Bulk modulus, Young's modulus and Poisson's ratio in crystals that contain manganese, calculated values

For 10 crystals that contain manganese, the table gives the bulk modulus, Young's modulus and Poisson's ratio as calculated with MEAM using LAMMPS. The mean atomic mass is not a calculated result but follows from the formula.

| crystal | structure | bulk modulus (GPa) | mean atomic mass (u) | Young's modulus (GPa) | Poisson's ratio |
|---|---|---|---|---|---|
| Mn3Fe9Co4 | Pmmm | 186 | 56.45 | 203.07 | 0.3177 |
| Mn2CoNi | Pmmm | 173 | 56.88 | 165.56 | 0.3403 |
| MnFe2Co | P4mm | 178 | 56.39 | 172.42 | 0.3383 |
| MnFeCo2 | Imm2 | 192 | 57.16 | 144.00 | 0.3750 |
| MnCo2Ni | Pmm2 | 188 | 57.87 | 195.00 | 0.3273 |
| MnFe4Co3 | Cmm2 | 191 | 56.89 | 183.56 | 0.3401 |
| MnNi4 | I4/mmm | 175 | 57.94 | 203.24 | 0.3066 |
| MnCoNi2 | Pmmm | 182 | 57.81 | 191.36 | 0.3246 |
| MnCoNi6 | Amm2 | 186 | 58.25 | 215.49 | 0.3073 |
| MnFe2Co3 | Cmmm | 201 | 57.24 | 185.32 | 0.3467 |

As a rule, the Young's modulus is lower where the Poisson's ratio is higher, with some exceptions. One exception is MnFe2Co3. It has a higher Poisson's ratio than MnFe2Co, 0.3467 against 0.3383, but a higher Young's modulus, 185.32 GPa against 172.42 GPa.